Effective hole mass, formation energy and minimum direct gap computed for crystals that contain lead

For 20 crystals that contain lead, the table gives the effective hole mass, formation energy and minimum direct gap as calculated in VASP at the rev-vdW-DF2 level. Mean atomic masses need no calculation of the kind above. They are read off the chemical formula.

```
crystal           hole mass (mₑ)  formation energy (eV/atom)  minimum direct gap (eV)  mean atomic mass (u)
PbS (Cmcm)                  0.20                       -0.63                    1.063                 119.6
Pb2SeS (Amm2)               0.22                       -0.57                    0.888                 131.4
CdPbTe2 (Cm)                0.23                       -0.23                    1.003                 143.7
Ag2PbSbI (P3m1)             0.28                       -0.12                    0.587                 134.3
GePbPBr (Pmn2_1)            0.39                       -0.43                    1.027                  97.7
HgPb3Te4 (R3m)              0.42                       -0.11                    0.571                 166.6
Sc4PbTe7 (P-3m1)            0.43                       -1.04                    0.852                 106.7
HgPbS2 (P3m1)               0.68                       -0.20                    0.808                 118.0
ZnPb2O3 (P4mm)              0.81                       -1.20                    1.601                  88.0
CdPbSe2 (R3m)               0.81                       -0.47                    1.103                 119.4
BePbS2 (P-6m2)              0.91                       -0.60                    0.814                  70.1
HgPbSeS (P6_3mc)            1.52                       -0.27                    0.663                 129.7
SnPbO2 (Cm)                 1.53                       -1.28                    1.544                  89.5
SnPb3Br8 (P-6m2)            1.74                       -1.00                    2.592                 115.0
MgPb3O4 (P4mm)              2.01                       -1.53                    1.945                  88.7
PbSeO3 (P2_1/m)             2.03                       -1.17                    2.873                  66.8
ZrPbCO (P3m1)               2.06                       -0.65                    0.400                  81.6
BaSn2PbF8 (C2/m)            2.60                       -2.78                    4.004                  61.2
PbO (Cmce)                  2.67                       -1.22                    1.815                 111.6
SnPb3O4 (I4mm)              2.91                       -1.31                    1.886                 100.5
```

Compared pair by pair, the crystal whose minimum direct gap is larger usually has the lower formation energy. CdPbTe2 and ZrPbCO run counter to this tendency. The minimum direct gap of CdPbTe2 (1.003 eV) exceeds that of ZrPbCO (0.400 eV), whereas the formation energy of CdPbTe2 (-0.23 eV/atom) is higher than that of ZrPbCO (-0.65 eV/atom). CdPbSe2 is another exception: it has the larger minimum direct gap (1.103 eV against 0.852 eV for Sc4PbTe7), yet its formation energy is higher (-0.47 eV/atom against -1.04 eV/atom). The minimum direct gap ranges from 0.400 eV for ZrPbCO to 4.004 eV for BaSn2PbF8. The mean minimum direct gap is 2.506 eV among the 4 crystals that contain tin and 1.126 eV among the rest.